# Computed density of states near the Fermi level and work function for a set of films that contain palladium

The table below lists the density of states near the Fermi level and work function of 8 films that contain palladium, as calculated with AM05 in SIESTA. These calculations start from structures relaxed in a preceding step with PBE.

| crystal | crystal structure | film | DOS within 0.2 eV of the Fermi level (states/eV per atom) | work function (eV) |
|---|---|---|---|---|
| Ni3Pd(111) | Cu3Au type | 8.4 Å | 1.9 | 4.840 |
| NiPdSiGe(100) | Pmn2_1 | 3.4 Å | 0.5 | 4.555 |
| Fe2Ni2Pd(001) | – | 13 Å, Pd at the surface | 0.9 | 4.341 |
| FePd(110) | P4/mmm | 7.7 Å | 1.0 | 4.339 |
| FeCoPd(100) | I4mm | 5.6 Å | 0.9 | 4.293 |
| CoPd3(111) | Cu3Au type | 4.5 Å | 1.6 | 5.127 |
| NiPdSi2(010) | Pmc2_1 | 5.9 Å | 0.6 | 4.194 |
| Al2Pd(111) | antifluorite | 17.2 Å | 0.4 | 3.904 |

Looking at the density of states near the Fermi level column, Ni3Pd(111) stands at the top with 1.9 states/eV per atom, whereas Al2Pd(111), at 0.4 states/eV per atom, has the lowest density of states near the Fermi level of the table. As a broad tendency, the crystals with a larger work function are also the ones with a higher density of states near the Fermi level, though not in every case. The tendency does not hold for NiPdSiGe(100) and FeCoPd(100). Here the crystal with the larger work function is NiPdSiGe(100) (4.555 eV against 4.293 eV), but the density of states near the Fermi level of NiPdSiGe(100) (0.5 states/eV per atom) is lower than that of FeCoPd(100) (0.9 states/eV per atom).